**Crystals of space group Pm-3m that contain sulfur: Debye temperature, mean nearest-neighbour distance and Poisson's ratio**

For 13 crystals of space group Pm-3m that contain sulfur we calculated the Debye temperature, mean nearest-neighbour distance and Poisson's ratio with PET-MAD-S 1.6, using UPET. The results are collected in the table below.

```json
[
  {"crystal": "Sr3CaS4", "elastic Debye temperature (K)": 362.1, "mean nearest-neighbour distance (Å)": 2.99, "Poisson's ratio": 0.2288},
  {"crystal": "Ca4S3O", "elastic Debye temperature (K)": 501.9, "mean nearest-neighbour distance (Å)": 2.77, "Poisson's ratio": 0.2081},
  {"crystal": "In4Se3S", "elastic Debye temperature (K)": 219.4, "mean nearest-neighbour distance (Å)": 2.91, "Poisson's ratio": 0.3171},
  {"crystal": "Lu4Se3S", "elastic Debye temperature (K)": 239.9, "mean nearest-neighbour distance (Å)": 2.78, "Poisson's ratio": 0.3175},
  {"crystal": "Ge4Te3S", "elastic Debye temperature (K)": 290.2, "mean nearest-neighbour distance (Å)": 2.93, "Poisson's ratio": 0.2138},
  {"crystal": "BaSr3S4", "elastic Debye temperature (K)": 317.4, "mean nearest-neighbour distance (Å)": 3.08, "Poisson's ratio": 0.2318},
  {"crystal": "Na3SI", "elastic Debye temperature (K)": 235.0, "mean nearest-neighbour distance (Å)": 2.86, "Poisson's ratio": 0.2368},
  {"crystal": "In4SeS3", "elastic Debye temperature (K)": 238.8, "mean nearest-neighbour distance (Å)": 2.85, "Poisson's ratio": 0.3143},
  {"crystal": "Ge4TeS3", "elastic Debye temperature (K)": 310.1, "mean nearest-neighbour distance (Å)": 2.80, "Poisson's ratio": 0.2640},
  {"crystal": "Lu4SeS3", "elastic Debye temperature (K)": 286.3, "mean nearest-neighbour distance (Å)": 2.72, "Poisson's ratio": 0.2928},
  {"crystal": "Ca4SO3", "elastic Debye temperature (K)": 604.3, "mean nearest-neighbour distance (Å)": 2.55, "Poisson's ratio": 0.2023},
  {"crystal": "SnPb3SeS3", "elastic Debye temperature (K)": 215.2, "mean nearest-neighbour distance (Å)": 3.00, "Poisson's ratio": 0.2894},
  {"crystal": "CdPb3S4", "elastic Debye temperature (K)": 230.8, "mean nearest-neighbour distance (Å)": 2.94, "Poisson's ratio": 0.2899}
]
```

Values of the Poisson's ratio range from 0.2023 for Ca4SO3 to 0.3175 for Lu4Se3S. In general, the Poisson's ratio tends to be lower where the Debye temperature is higher. The comparison of Lu4Se3S with SnPb3SeS3 runs counter to this trend. Although Lu4Se3S has the higher Debye temperature of the two (239.9 K against 215.2 K), its Poisson's ratio is higher (0.3175 against 0.2894). Crystals that contain selenium, of which there are 5, show a mean Poisson's ratio of 0.3062, against 0.2344 for the rest of the table.